Below you will find 13 point defects in crystals that contain arsenic. Their defect formation energy, outward shift of the neighbours and maximum shift of a host atom were calculated with PET-OMat-S+D3(BJ), and UPET was the program used.

```
crystal      crystal structure                                                     defect  defect formation energy (eV)  mean outward shift of neighbours (Å)  max. shift of a host atom (Å)
Ga2In3As2P3                R3m       As vacancy (next to 1 Ga and 3 In), cell of 29 atoms                          1.63                                -0.298                          0.435
GaAlAs2                     Cm                 Ga vacancy (site 2 of 3), cell of 35 atoms                          3.34                                -0.255                          0.301
AlGa4As5                   R3m                 Ga vacancy (site 1 of 4), cell of 39 atoms                          3.02                                -0.236                          0.397
AlGaInAs3                   Cm                 Al vacancy (site 2 of 2), cell of 23 atoms                          3.25                                -0.234                          0.598
Al4SbAs2P                 Pmm2                         P-on-Sb antisite, cell of 32 atoms                         -1.02                                -0.214                          0.214
B6As                      R-3m                         B-on-As antisite, cell of 28 atoms                          2.86                                -0.159                          0.264
In2AsP                    P3m1  P-on-In antisite (next to 1 As and 3 P), cell of 36 atoms                          2.12                                -0.155                          0.214
Ga3AsP2                     Cm                  P vacancy (site 1 of 4), cell of 23 atoms                          2.92                                -0.155                          0.524
GeAsSe                       –                 Ge-on-As antisite, sheet, cell of 24 atoms                          0.71                                -0.038                          0.145
LiMgAs            half-Heusler                        Li-on-Mg antisite, cell of 48 atoms                          0.53                                -0.011                          0.100
AlAs               zinc blende                        Al-on-As antisite, cell of 54 atoms                          2.89                                 0.101                          0.101
Ga5SbAs4                    Cm          As-on-Ga antisite (site 5 of 5), cell of 30 atoms                          1.80                                 0.113                          0.155
GaInAs2                   P3m1                        In-on-Ga antisite, cell of 36 atoms                          0.14                                 0.131                          0.134
```

The largest outward shift of the neighbours belongs to the In-on-Ga antisite in GaInAs2, at 0.131 Å. At the other end sits the As vacancy in Ga2In3As2P3, whose outward shift of the neighbours of -0.298 Å is the smallest in the table. Next, compare outward shift of the neighbours and maximum shift of a host atom. In this table, a larger outward shift of the neighbours usually goes along with a smaller maximum shift of a host atom. Exceptions do occur, such as the P vacancy in Ga3AsP2 compared with the Ga vacancy in GaAlAs2. With -0.155 Å against -0.255 Å, the P vacancy in Ga3AsP2 has the larger outward shift of the neighbours, but its maximum shift of a host atom (0.524 Å) is larger than that of the Ga vacancy in GaAlAs2 (0.301 Å). If we average separately, the 4 crystals that contain phosphorus reach a mean outward shift of the neighbours of -0.205 Å, and the rest reach -0.065 Å.

All defects here are neutral. Their energies refer to atoms exchanged with the pure elements.